For 13 point defects in crystals that contain zirconium, the maximum atomic spin moment and maximum gap near the Fermi level were calculated with PBEsol. The calculations were done in SIESTA 5.4.2. The table shows the results. Before these calculations, all structures were relaxed with PBE.

| crystal | crystal structure | defect | max. spin moment of an atom (μB) | max. gap near the Fermi level (eV) |
|---|---|---|---|---|
| ZrHf2MoO8 | Amm2 | O vacancy (site 2 of 6), cell of 23 atoms | 1.7 | 1.3 |
| Zr3N2O3 | Cmc2_1 | 12.5% C | 0.4 | 1.8 |
| Zr3Hf3N4O6 | Cm | 12.5% C | 0.4 | 1.9 |
| ZrTiPb2O6 | Pmm2 | 25% Bi | 0.4 | 2.3 |
| ZrHfTi2O8 | I-4 | Ti vacancy (site 2 of 2), cell of 23 atoms | 0.7 | 2.5 |
| ZrO2 | P2_1/c | N-doped, cell of 24 atoms | 0.6 | 2.7 |
| Zr2HfTiO8 | I-4 | Zr vacancy (4-fold site), cell of 23 atoms | 0.5 | 2.8 |
| ZrHf3O8 | Pmm2 | N-doped, cell of 24 atoms | 0.5 | 2.9 |
| ZrHfO4 | P-4m2 | Hf vacancy, cell of 23 atoms | 0.7 | 3.0 |
| BaZrO3 | Cmmm | Zr vacancy, +0.8% biaxial strain in the (110) plane, cell of 29 atoms | 0.4 | 3.3 |
| ZrSiO4 | I4_1/a | Ta-doped, cell of 24 atoms | 0.7 | 3.4 |
| Zr3GeO8 | I-42m | Ta-doped, cell of 24 atoms | 0.5 | 3.5 |
| ZrHfGe2O8 | I-4 | Al-doped, cell of 24 atoms | 0.1 | 3.7 |

I could not find a clear trend between the maximum gap near the Fermi level and the maximum atomic spin moment in this table.